## A table of calculated density of states near the Fermi level, distance to the site's neighbours and change in volume per atom for tin-doped crystals

We calculated the density of states near the Fermi level, distance to the site's neighbours and change in volume per atom of 11 tin-doped crystals with HSE06, using the unnamed code, and collected the results in the table below.

```
crystal,crystal structure,defect,DOS within 0.4 eV of the Fermi level (states/eV per atom),mean distance to neighbours (Å),change in volume (%)
Sc3InN,Pm-3m,"Sn-doped, cell of 35 atoms",0.405,3.15,-0.170
InTe,rock salt,"Sn-doped, cell of 32 atoms",0.398,3.13,0.470
Zr5Ge3,P6_3/mcm,"Sn-doped, cell of 32 atoms",0.392,3.01,1.247
ZrAl2Ga,I4/mmm,"Sn-doped, cell of 36 atoms",0.245,2.98,1.038
GaMo2C,P6_3/mmc,"Sn-doped, cell of 32 atoms",0.456,2.94,1.503
Ti3In,P6_3/mmc,"Sn-doped, cell of 24 atoms",0.593,2.92,-0.222
Ti2GaN,P6_3/mmc,"Sn-doped, cell of 32 atoms",0.318,2.91,1.177
InAs,rock salt,"Sn-doped, cell of 32 atoms",0.492,2.84,0.295
AlPt,P2_13,"Sn-doped, cell of 32 atoms",0.194,2.82,2.604
TiAlCu2,Heusler,"Sn-doped, cell of 32 atoms",0.347,2.69,1.485
NiPdGe,P4/nmm,"Sn-doped, cell of 24 atoms",0.151,2.60,2.233
```

The data showed a general tendency for the density of states near the Fermi level to be lower where the change in volume per atom was larger. The comparison of Sn-doped GaMo2C with Sn-doped ZrAl2Ga ran counter to this: a change in volume per atom of 1.503 % against 1.038 % came with a density of states near the Fermi level of 0.456 states/eV per atom against 0.245 states/eV per atom, so the density of states near the Fermi level of Sn-doped GaMo2C was higher.

The change in volume per atom ranged from −0.222 % for Sn-doped Ti3In to 2.604 % for Sn-doped AlPt. A mean change in volume per atom of 0.093 % was found for the 4 crystals that contain indium, and one of 1.612 % for the rest.